**A computational survey of density, band gap and Fermi velocity in crystals that contain calcium**

For 7 crystals that contain calcium, the density, band gap and Fermi velocity given below were computed with GPAW at the LDA level.

| crystal | structure | density (g/cm³) | band gap (eV) | mean Fermi velocity (×10⁵ m/s) |
|---|---|---|---|---|
| Ca2P | R-3m | 1.92 | 0.0 | 2.686 |
| Ca2O | R-3m | 2.65 | 0.0 | 2.341 |
| CaIn | CsCl type | 4.94 | 0.0 | 8.569 |
| CaHfSi2 | Amm2 | 6.13 | 0.0 | 4.593 |
| Ca2AgAu | Heusler | 7.18 | 0.0 | 6.619 |
| CaAg3 | I4/mmm | 8.12 | 0.0 | 7.804 |
| CaTl3 | Cu3Au type | 10.61 | 0.0 | 9.240 |

A higher Fermi velocity is, for the most part, accompanied by a higher density. A counterexample is given by CaIn and Ca2AgAu. With a Fermi velocity of 8.569 ×10⁵ m/s, CaIn exceeds Ca2AgAu (6.619 ×10⁵ m/s) in this respect, but its density, 4.94 g/cm³, is lower than the 7.18 g/cm³ found for Ca2AgAu. Of all entries, CaTl3 shows the highest density, 10.61 g/cm³, whereas the density of Ca2P, 1.92 g/cm³, is the lowest.